The table below gives the density and volume per atom of 10 crystals of two elements, calculated with PBEsol+D3 in GPAW. The mean atomic mass requires no calculation, being determined by the formula.

```
crystal           density (g/cm³)  mean atomic mass (u)  volume per atom (Å³)
MgS3 (Pmm2)                   2.8                 30.12                  17.8
TiAl3 (Pmm2)                  3.5                 32.20                  15.5
ZnO (wurtzite)                5.8                 40.69                  11.7
TiCo (CsCl type)              7.2                 53.40                  12.3
TiSe (P4/nmm)                 5.0                 63.42                  21.1
Ti3Sn (Fm-3m)                 6.5                 65.58                  16.6
HfC (NiAs type)              13.1                 95.25                  12.1
NbRu (CsCl type)             10.7                 96.99                  15.1
Nb3In (Pm-3n)                 9.3                 98.38                  17.5
NbW (Cmmm)                   14.4                138.37                  15.9
```

There is a general tendency for a higher density to be accompanied by a higher mean atomic mass. The tendency does not hold for HfC and Nb3In. Here the crystal with the higher density, HfC (13.1 g/cm³ against 9.3 g/cm³), has the lower mean atomic mass (95.25 u against 98.38 u). The atoms of Nb3In are heavier than those of HfC, yet Nb3In is less dense. The explanation is the volume per atom, 17.5 Å³ for Nb3In against 12.1 Å³ for HfC, since density is the mean atomic mass divided by that volume.